**Lattice parameters a for crystals with the Heusler structure**

The table below lists the lattice parameters a of 14 crystals with the Heusler structure, calculated at the PBEsol level with VASP 6.6.1. The mean atomic mass is derived from the formula, not from the calculations.

```
crystal  a (Å)  mean atomic mass (u)
Sr2AuSb   7.77                 123.5
CaLaCd2   7.64                 101.0
Eu2AuPt   7.15                 174.0
Lu2MgTa   7.09                 138.8
Sc2AgAu   6.73                  98.7
TbZn2Al   6.56                  79.2
CuAg2Sn   6.48                  99.5
InAuPd2   6.39                 131.2
AlGaRh2   5.96                  75.6
V2FeSi    5.80                  46.5
Fe2ReSi   5.71                  81.5
CoNi2Rh   5.68                  69.8
BeGaCo2   5.44                  49.2
TiFe2C    5.32                  42.9
```

The largest lattice parameter a belongs to Sr2AuSb (7.77 Å) and the smallest to TiFe2C (5.32 Å). There is a general tendency for the mean atomic mass to be higher where the lattice parameter a is larger. Compare Sc2AgAu with InAuPd2: lattice parameter a 6.73 Å against 6.39 Å, mean atomic mass 98.7 u against 131.2 u. Here the larger lattice parameter a comes with a lower mean atomic mass, contrary to the tendency. Splitting the table, the 3 crystals that contain iron give a mean lattice parameter a of 5.61 Å and the others 6.63 Å.